### Band gap, density and mean nearest-neighbour distance of crystals of space group Pm that contain oxygen

Listed below are 8 crystals of space group Pm that contain oxygen. Their band gap, density and mean nearest-neighbour distance were calculated in the unnamed plane-wave code with PBE+D3(BJ).

```
crystal	band gap (eV)	density (g/cm³)	mean nearest-neighbour distance (Å)
ZnSnO2	1.061	5.43	2.041
MgSnO2	1.958	4.28	2.051
CrWO6	1.924	4.61	1.681
CdSnO2	0.420	6.34	2.158
CrMoSO5	1.181	3.15	1.723
CrMoO6	2.019	3.39	1.667
CrTeO6	0.898	3.95	1.725
Cd2Bi2BrClO4	2.787	6.93	2.275
```

Mean nearest-neighbour distance and band gap show no clear relation in this table. Calculated with PBE+D3(BJ), band gaps usually come out smaller than in measurements.